Below are 10 point defects in crystals that contain niobium, each with its substitution energy and distance to the site's neighbours as calculated with PBE+D3(BJ) in VASP 6.6.1.

| crystal | crystal structure | defect | substitution energy (eV) | mean distance to neighbours (Å) |
|---|---|---|---|---|
| NbSn2S6 | P-3m1 | As-doped, cell of 36 atoms | 1.56 | 2.6127 |
| NbMoSe4 | P-6m2 | Ta-doped, cell of 24 atoms | -0.54 | 2.5722 |
| NbWS4 | P-6m2 | Ta-doped, cell of 24 atoms | -0.01 | 2.4460 |
| NbMoSe3S | P3m1 | Br-doped, cell of 24 atoms | 0.25 | 2.5837 |
| NbSnSe2S2 | P3m1 | N-doped, cell of 24 atoms | 1.01 | 2.0250 |
| NbSbS4 | P-6m2 | Hf-doped, cell of 24 atoms | -0.78 | 2.5534 |
| TaNbW2Se8 | Pmm2 | As-doped, cell of 24 atoms | 1.67 | 2.5903 |
| NbWTeS3 | P3m1 | Ga-doped, cell of 24 atoms | 2.10 | 2.2867 |
| TaNbTe2Se2 | P-6m2 | V-doped, cell of 24 atoms | 0.68 | 2.5574 |
| NbReTeS3 | P3m1 | Bi-doped, cell of 24 atoms | -0.08 | 2.9269 |

The substitution energy ranges from -0.78 eV for Hf-doped NbSbS4 up to 2.10 eV for Ga-doped NbWTeS3. The distance to the site's neighbours and the substitution energy vary here without any clear connection. Of the crystals here, 3 contain tungsten. The substitution energy averages 1.25 eV among them and 0.30 eV among the rest.

The energies are for neutral defects, and the reference for added or removed atoms is the pure elements.